### Calculated density, formation energy and volume per atom for crystals that contain arsenic

This entry lists 11 crystals that contain arsenic together with their density, formation energy and volume per atom, which I obtained from PBEsol calculations in SIESTA.

| crystal | density (g/cm³) | formation energy (eV/atom) | volume per atom (Å³) |
|---|---|---|---|
| Au5As (R32) | 16.74 | 0.086 | 17.525 |
| GaIn3AsN3 (Pm) | 6.39 | −0.087 | 17.266 |
| In2AsN (Cm) | 6.20 | −0.092 | 21.344 |
| Ga2CdPbAs4 (I-42m) | 6.01 | −0.100 | 26.212 |
| NiPdAs (P-62m) | 9.72 | −0.148 | 13.670 |
| RbZn4As3 (P4/mmm) | 5.48 | −0.235 | 21.665 |
| Al2GaSbAs2 (I-4m2) | 4.32 | −0.276 | 25.331 |
| Li4NiPdAs4 (C2/m) | 4.79 | −0.444 | 17.085 |
| Al2AsP (P-4m2) | 3.02 | −0.506 | 21.959 |
| Al5Sb2AsN2 (C2) | 4.31 | −0.548 | 18.552 |
| NbAsO4 (Cmmm) | 5.29 | −2.025 | 12.119 |

The highest density here belongs to Au5As, at 16.74 g/cm³. At the other end is Al2AsP, with 3.02 g/cm³. There is a tendency for the density to be higher in crystals whose formation energy is higher, but it does not hold for every pair. An exception I find is In2AsN, whose formation energy (−0.092 eV/atom) is higher than that of NiPdAs (−0.148 eV/atom) while its density (6.20 g/cm³) is lower than that of NiPdAs (9.72 g/cm³).